# Density of states near the Fermi level and mean nearest-neighbour distance of crystals of space group I4/mmm that contain ruthenium

The table below collects the density of states near the Fermi level and mean nearest-neighbour distance for 9 crystals of space group I4/mmm that contain ruthenium, computed with HSE06 in the unnamed plane-wave code. As for the mean atomic mass, that's read straight off the formula rather than computed.

| crystal | DOS within 0.2 eV of the Fermi level (states/eV per atom) | mean nearest-neighbour distance (Å) | mean atomic mass (u) |
|---|---|---|---|
| Al4Co2CuRu | 0.17 | 2.4431 | 48.80 |
| Al4Co2AgRu | 0.18 | 2.4678 | 54.34 |
| Al4Co2RhRu | 0.16 | 2.4966 | 53.72 |
| V7Ru | 0.80 | 2.5279 | 57.21 |
| AlRu7 | 0.74 | 2.5781 | 91.81 |
| Ru8W | 0.87 | 2.6455 | 110.27 |
| RuMo2 | 0.84 | 2.6510 | 97.66 |
| Nb2Ru | 0.56 | 2.7496 | 95.63 |
| Ta2Ru | 0.58 | 2.7529 | 154.32 |

Most of the time, the crystal with the higher mean atomic mass is also the one with the larger mean nearest-neighbour distance. Take Ru8W and Nb2Ru, though. The mean atomic mass of Ru8W is higher, 110.27 u to 95.63 u, but its mean nearest-neighbour distance, at 2.6455 Å, is smaller than the 2.7496 Å of Nb2Ru. Of all the crystals here, Ta2Ru gives the largest mean nearest-neighbour distance, 2.7529 Å, and Al4Co2CuRu the smallest mean nearest-neighbour distance, 2.4431 Å.